Listed below are 11 sheets that contain selenium, each with its electron affinity and band gap as calculated with PBEsol in GPAW 26.7.0. The crystal structures had been relaxed with PBE+D3(BJ) before these calculations.

```
crystal	form	electron affinity (eV)	band gap (eV)
ZrHf2Se6	3 layers	5.3	0.159
Hf2Se3S	2 layers	5.3	0.327
HfSeS	parallel, S over S	5.2	0.496
Hf3Se2S4	single layer	5.1	0.752
BiSbTeSe2	2 layers	4.8	0.506
Pt2Se3S	single layer	4.6	0.180
Sc2CdSe4	parallel, Se over Se	4.3	1.221
LiHf2CuSe5	single layer	4.3	0.311
Al2SeS	single layer	4.1	1.973
WMoSe2S2	single layer	3.8	1.723
MoSeS	2 layers	3.8	0.843
```

The 5 crystals that contain hafnium have a mean electron affinity of 5.0 eV, the others one of 4.2 eV. In general, a larger electron affinity goes with a smaller band gap, though not in every case. An exception appears with Hf3Se2S4 and LiHf2CuSe5. Although Hf3Se2S4 has the larger electron affinity (5.1 eV against 4.3 eV), its band gap of 0.752 eV is larger than the 0.311 eV of LiHf2CuSe5.